The band gaps of crystals that contain aluminium

We calculated the band gaps of 10 crystals that contain aluminium. The method was PBE+D3(BJ), and the program was GPAW 26.7.0. The results fill the table below. A separate method, r2SCAN, was used earlier to relax the crystal structures. The mean atomic mass is simply worked out from the chemical formula, not from the calculations. As a rule, PBE+D3(BJ) underestimates band gaps compared with measurements.

| crystal | mean atomic mass (u) | band gap (eV) |
|---|---|---|
| AlGaAsP (Pmm2) | 50.65 | 1.498 |
| AlGa2In2As5 (Cm) | 77.07 | 0.248 |
| GaAlAs2 (Cm) | 61.64 | 1.027 |
| Al3Sb2As (Imm2) | 66.56 | 1.068 |
| GaAlSb2 (Cm) | 85.06 | 0.000 |
| Al2BAsP2 (Imm2) | 33.61 | 0.968 |
| AlGaInSb2As (C222) | 88.33 | 0.000 |
| Al2GaBAs4 (Cm) | 54.27 | 0.310 |
| Mg3Zn3Al4N8 (C2) | 27.17 | 1.947 |
| AlGa3AsP3 (Cm) | 50.50 | 1.491 |

Sort the crystals by band gap, and the mean atomic mass mostly falls as you go. Not every crystal fits. AlGaAsP has a larger band gap than Al2BAsP2, 1.498 eV against 0.968 eV. Yet its mean atomic mass is higher, 50.65 u against 33.61 u. On average, the band gap is 0.356 eV for the 3 crystals that contain antimony, and 1.070 eV for the others.